Below are 12 point defects in crystals that contain bismuth with their gap between filled and empty levels and defect formation energy. The values come from calculations with r2SCAN, run in GPAW 26.7.0.

\begin{tabular}{lrrrr}
\hline
crystal & crystal structure & defect & gap between filled and empty levels (eV) & defect formation energy (eV) \\
\hline
BiFeO3 & R3c & Bi vacancy, cell of 29 atoms & 0.000 & 5.16 \\
ZrCoBi & half-Heusler & Bi vacancy, cell of 23 atoms & 0.000 & 5.10 \\
Na3BiO4 & P2/c & Na vacancy (site 3 of 3), cell of 31 atoms & 0.661 & 4.50 \\
YPtBi & half-Heusler & Bi interstitial, cell of 25 atoms & 0.000 & 4.39 \\
BiSbO4 & C2/c & O vacancy (3-fold site), cell of 35 atoms & 2.294 & 3.55 \\
Ga2BiSe4 & P4/nnc & Bi vacancy, cell of 27 atoms & 0.036 & 2.57 \\
BiSI & Pnma & I vacancy, cell of 23 atoms & 0.000 & 2.24 \\
Bi2S2O & – & S vacancy (1-fold site), sheet, cell of 19 atoms & 0.181 & 1.77 \\
InBi2SbTe6 & – & Te vacancy (next to 2 Bi and 1 In), sheet, cell of 19 atoms & 0.464 & 1.38 \\
BiSbTe2Se & – & Te vacancy (site 4 of 4), sheet, cell of 19 atoms & 0.444 & 1.31 \\
B12BiSb2As3P6 & Pm & B vacancy (site 7 of 9), cell of 23 atoms & 0.000 & 0.89 \\
BiSb7 & R3m & Bi-on-Sb antisite (site 3 of 3), cell of 32 atoms & 0.000 & 0.00 \\
\hline
\end{tabular}

The gap between filled and empty levels does not follow the defect formation energy in any clear way. The defect formation energy is highest for the Bi vacancy in BiFeO3 (5.16 eV) and lowest for the Bi-on-Sb antisite in BiSb7 (0.00 eV). The energies are for neutral defects. The reference for exchanged atoms is the pure elements.